Below you'll find formation energy and density of states near the Fermi level for 19 crystals that contain oxygen. These are calculated values. I used Quantum ESPRESSO 7.5 with PBE. I didn't calculate the mean atomic mass. It's taken from the formula of each crystal.

```
crystal	structure	mean atomic mass (u)	formation energy (eV/atom)	DOS within 0.2 eV of the Fermi level (states/eV per atom)
Zn6SiGeO2	Imm2	52.5	-0.211	0.214
CaCo2CO	Fmmm	37.2	-0.391	0.474
NiBiO3	R3c	63.1	-0.932	0.509
TlCuC2O6	R-3	38.8	-1.028	0.458
CaRhSO2	P4/mmm	41.4	-1.083	1.014
Mn2SbAsO6	R3m	40.3	-1.357	0.148
Li2MnZnO4	P-6m2	24.8	-1.642	0.497
Ca2GaAuO4	P4/mmm	51.4	-1.658	0.147
TiCdSO2	P4/mmm	44.9	-1.695	0.138
ScAlIn2O6	P4/mmm	39.8	-1.745	0.372
VMnO4	Cmmm	28.3	-2.036	0.425
CaTaO3	cubic perovskite	53.8	-2.755	0.242
La2ScFeO6	P4/mmm	47.5	-2.820	0.416
TiTaO4	Cmmm	48.8	-2.849	0.507
Y2MnAlO6	R-3	35.6	-2.889	0.391
LaTaVO6	P312	51.9	-2.894	0.717
La2MnAlO6	R-3	45.6	-2.908	0.302
Ca2TiTaO6	P4/mmm	40.5	-2.972	0.220
YTiO3	P6_3/mmc	37.0	-3.201	0.506
```

TiCdSO2 has the lowest density of states near the Fermi level here, 0.138 states/eV per atom. At the other end is CaRhSO2, with 1.014 states/eV per atom. In this set, mean atomic mass and density of states near the Fermi level look unrelated. A similar density of states near the Fermi level doesn't mean a similar mean atomic mass. NiBiO3 has 0.509 states/eV per atom and YTiO3 has 0.506 states/eV per atom, yet their mean atomic masses are 63.1 u and 37.0 u.

The calculations say nothing about whether each crystal can be made. Some of them exist only on paper.